**Ionisation energy and band gap for a set of films with (100) faces**

For this report I calculated the ionisation energy and band gap of 6 films with (100) faces, using PBE in CP2K, and the results are gathered in the table below. The geometries come from an earlier relaxation with LDA.

| crystal | crystal structure | film | ionisation energy (eV) | band gap (eV) |
|---|---|---|---|---|
| RbGaF4(100) | I-4m2 | 3.7 Å | 7.612 | 4.6 |
| HfO2(100) | P4_2/nmc | 19.5 Å | 5.684 | 3.9 |
| HfTiO4(100) | I-4m2 | 3.9 Å | 7.177 | 3.8 |
| LaLuO3(100) | Pnma | 11.8 Å | 5.182 | 3.1 |
| ScIn3Te4(100) | I-42m | 4.1 Å | 4.974 | 0.7 |
| Si2GeSn(100) | Pmma | 8.0 Å, H-capped | 4.410 | 0.6 |

- The band gap ranges from 0.6 eV for Si2GeSn(100) up to 4.6 eV for RbGaF4(100).
- The data suggest that the ionisation energy tends to increase with the band gap, even if not every crystal follows this.
- One exception concerns HfO2(100) and HfTiO4(100). The band gap is larger for HfO2(100) (3.9 eV) than for HfTiO4(100) (3.8 eV), while the ionisation energy of HfO2(100), at 5.684 eV, is lower than that of HfTiO4(100), at 7.177 eV.
- The mean band gap is 3.6 eV for the 3 crystals that contain oxygen and 2.0 eV for all the others.